## Results for films that contain iron: work function and maximum atomic spin moment

Here we collect work function and maximum atomic spin moment of 11 films that contain iron, each value calculated with r2SCAN using VASP. Before these calculations, another method, PBE, relaxes the crystal structures.

```
crystal            crystal structure                     film  work function (eV)  max. spin moment of an atom (μB)
Fe2SiGe(100)                    P2_1                    4.6 Å               4.618                             2.536
FeGe(001)                      P2_13                    4.7 Å               4.578                             2.695
Mn3Al5Fe2Ge5(100)                  –  10 Å, Fe at the surface               4.533                             2.881
FeMo(110)                          –   9 Å, Fe at the surface               4.265                             2.979
Fe3Pd(111)                Cu3Au type                    6.5 Å               4.698                             3.115
Fe2Ni3(100)                        –   7 Å, Ni at the surface               4.498                             3.122
Fe3Ni2(110)                   I4/mmm                    3.5 Å               4.458                             3.142
Fe2Ni2Pd(100)                      –   7 Å, Pd at the surface               4.370                             3.160
FeNi(11-20)                     R-3m                    6.3 Å               4.059                             3.191
FeRu2Si(110)                 Heusler                    8.3 Å               4.655                             3.287
FeNi2Pt(110)                    Pmmm                    4.2 Å               5.110                             3.297
```

The maximum atomic spin moment and the work function vary here without any clear connection. Among these crystals, 3 contain germanium. Their maximum atomic spin moment averages 2.704 μB, while the rest average 3.162 μB. The maximum atomic spin moment spans from 2.536 μB for Fe2SiGe(100) to 3.297 μB for FeNi2Pt(110).